### The elastic constant C33, mean nearest-neighbour distance and elastic constant C13 of crystals of space group P3m1

The table lists 15 crystals of space group P3m1. For each one it gives the elastic constant C33, mean nearest-neighbour distance and elastic constant C13. All values were calculated with SevenNet-l3i5+D3(BJ) in SevenNet 0.13.0.

| crystal | C33 (GPa) | mean nearest-neighbour distance (Å) | C13 (GPa) |
|---|---|---|---|
| AlIn3N4 | 253.74 | 2.06 | 90 |
| ZnHgS2 | 119.68 | 2.39 | 46 |
| MgHgS2 | 83.91 | 2.47 | 39 |
| Zn2Cd5HgSe8 | 85.11 | 2.59 | 39 |
| MgZnSe2 | 94.98 | 2.48 | 38 |
| HfSeS | 53.97 | 2.58 | 18 |
| GeSeS | 33.08 | 2.47 | 16 |
| TiSn2Se3S3 | 34.40 | 2.58 | 16 |
| Ga3InTe4 | 34.50 | 2.62 | 15 |
| Hf4SeS7 | 47.10 | 2.54 | 14 |
| SnSeS | 27.92 | 2.64 | 14 |
| Al2Ga6TeSe7 | 30.78 | 2.48 | 10 |
| Sr2I3Br | 13.26 | 3.20 | 9 |
| Ca2I3Br | 17.71 | 3.05 | 8 |
| CaPb2I6 | 17.38 | 3.20 | 8 |

The mean nearest-neighbour distance and the elastic constant C13 tend to move in opposite directions. Where the mean nearest-neighbour distance is larger, the elastic constant C13 is usually lower. Zn2Cd5HgSe8 and Al2Ga6TeSe7 go against the trend. The mean nearest-neighbour distance is 2.59 Å for Zn2Cd5HgSe8 and 2.48 Å for Al2Ga6TeSe7. But the elastic constant C13 is 39 GPa for Zn2Cd5HgSe8 and 10 GPa for Al2Ga6TeSe7, so it is higher for Zn2Cd5HgSe8.